On the density and mean nearest-neighbour distance of crystals of space group Cm

The following table lists 14 crystals of space group Cm together with their density and mean nearest-neighbour distance, values that were obtained from CHGNet 0.3.0 calculations carried out in the chgnet package. Unlike the other columns, the mean atomic mass is not calculated but simply follows from the formula of each crystal.

| crystal | density (g/cm³) | mean atomic mass (u) | mean nearest-neighbour distance (Å) |
|---|---|---|---|
| Al2GaIn5N8 | 6.03 | 50.6 | 2.0161 |
| Mg5CdS6 | 2.50 | 35.5 | 2.4739 |
| Mg2CdO3 | 4.17 | 34.8 | 2.0322 |
| Ga3InSbAs3 | 5.23 | 83.8 | 2.5461 |
| Al5In3Sb8 | 4.67 | 90.8 | 2.7289 |
| MgZn4CdO6 | 5.23 | 41.2 | 2.0163 |
| TiTaWN3 | 12.06 | 75.8 | 2.1568 |
| Na3Y3Se5S | 4.12 | 63.6 | 2.8769 |
| TaW2Si4Ge2 | 10.06 | 89.6 | 2.6058 |
| MgCdCo4O6 | 5.00 | 39.0 | 2.0087 |
| Si4GeC3 | 3.65 | 27.6 | 1.9571 |
| Al7GaN8 | 3.58 | 23.2 | 1.9048 |
| Sc2AlGaN4 | 4.86 | 30.3 | 2.1067 |
| AlBN2 | 3.11 | 16.5 | 1.5768 |

As a rough tendency, rather than a strict rule, the mean nearest-neighbour distance is larger for those crystals whose mean atomic mass is higher. Al2GaIn5N8 runs against this tendency: its mean atomic mass of 50.6 u is higher than that of Mg5CdS6 (35.5 u), yet its mean nearest-neighbour distance, 2.0161 Å, is smaller than the 2.4739 Å found for Mg5CdS6. Of all the crystals listed, Na3Y3Se5S shows the largest mean nearest-neighbour distance (2.8769 Å), while the smallest mean nearest-neighbour distance belongs to AlBN2 (1.5768 Å).